# Results for crystals of space group P4/mbm: lattice parameter c, elastic constant C13 and Debye temperature

For 8 crystals of space group P4/mbm, the lattice parameter c, elastic constant C13 and Debye temperature were calculated with PBEsol in VASP. The results are given below.

| crystal | c (Å) | C13 (GPa) | elastic Debye temperature (K) |
|---|---|---|---|
| Ta3Ga2 | 3.474 | 141.04 | 383.0 |
| Ga2Mo3 | 3.323 | 162.40 | 437.4 |
| NaTaO3 | 3.958 | 64.59 | 582.1 |
| TiNb2Si2 | 3.467 | 120.51 | 609.0 |
| SrTiO3 | 3.896 | 104.11 | 691.2 |
| LaB2C2 | 3.912 | 57.99 | 695.2 |
| YB2C2 | 3.510 | 41.71 | 832.1 |
| ScB2C2 | 3.211 | 13.59 | 942.0 |

- Across the table, Ga2Mo3 is at the top end of the elastic constant C13 range with 162.40 GPa, and ScB2C2 is at the bottom end with 13.59 GPa.
- As a rule, the Debye temperature falls as the elastic constant C13 rises, although individual crystals deviate.
- The tendency does not hold for Ga2Mo3 and Ta3Ga2. Although Ga2Mo3 has a higher elastic constant C13 (162.40 GPa against 141.04 GPa), its Debye temperature is higher (437.4 K against 383.0 K).
- Replacing one element by the next heavier one in its group raises the elastic constant C13 at every step: ScB2C2 13.59 GPa, YB2C2 41.71 GPa, LaB2C2 57.99 GPa.
- A mean elastic constant C13 of 37.76 GPa is found for the 3 crystals that contain boron. The other crystals average 118.53 GPa.